Using CP2K and LDA, we obtained the minimum direct gaps of 11 crystals that contain indium, listed in the table that follows. We used structures that had previously been relaxed with PBEsol. The mean atomic mass is not produced by the calculations but is fixed by the formula.

| crystal | structure | minimum direct gap (eV) | mean atomic mass (u) |
|---|---|---|---|
| AlIn2As3 | Cm | 0.2 | 80.2 |
| AlInAsP | R3m | 0.7 | 61.9 |
| AlIn3O6 | R32 | 1.7 | 46.7 |
| YSc4In2N7 | Cm | 0.8 | 42.6 |
| InAlN2 | I-42d | 1.5 | 42.5 |
| Sc2InN3 | I4/mmm | 0.4 | 41.1 |
| AlIn2BN4 | P3m1 | 0.6 | 40.4 |
| Al2InN3 | P-3m1 | 2.9 | 35.1 |
| YSc3In2B3N9 | P31m | 2.1 | 34.0 |
| Al3In2BN6 | Cm | 1.7 | 33.8 |
| Al3InO6 | R3 | 3.7 | 29.2 |

The minimum direct gap ranges from 0.2 eV for AlIn2As3 to 3.7 eV for Al3InO6. Broadly, where the mean atomic mass is higher, the minimum direct gap is smaller. Compare AlIn3O6 and AlIn2BN4. AlIn3O6 has the higher mean atomic mass, 46.7 u against 40.4 u, yet the minimum direct gap of AlIn3O6, at 1.7 eV, is larger than the 0.6 eV of AlIn2BN4.